# Table of minimum direct gap, electron affinity and ionisation energy for films with (010) faces that contain oxygen

The minimum direct gap, electron affinity and ionisation energy of 8 films with (010) faces that contain oxygen were calculated with HSE03 in VASP 6.6.1 and are tabulated below. Before these calculations, the structures were relaxed with PBE.

| crystal | crystal structure | film | minimum direct gap (eV) | electron affinity (eV) | ionisation energy (eV) |
|---|---|---|---|---|---|
| HfO2(010) | P2_1/c | 7.8 Å | 2.8 | 1.8 | 4.6 |
| ZrHfO4(010) | Pmmn | 3.6 Å | 5.0 | 2.1 | 7.1 |
| TeO2(010) | P2_12_12_1 | 10.2 Å | 3.9 | 2.7 | 6.5 |
| ZrTiO4(010) | P2_12_12 | 12.8 Å | 4.0 | 3.5 | 7.5 |
| SiO2(010) | Pna2_1 | 14.3 Å | 5.2 | 4.0 | 9.1 |
| TiO2(010) | Pnma | 7.5 Å | 4.5 | 4.2 | 8.6 |
| SiGeN2O(010) | Cm | 6.0 Å | 2.8 | 4.5 | 7.4 |
| TiGeO4(010) | Cmmm | 16.3 Å | 2.3 | 6.2 | 8.6 |

Crystals with a higher ionisation energy generally have a larger electron affinity. The tendency does not hold for SiO2(010) and SiGeN2O(010): the ionisation energy of SiO2(010) is higher (9.1 eV against 7.4 eV), while its electron affinity is smaller (4.0 eV against 4.5 eV).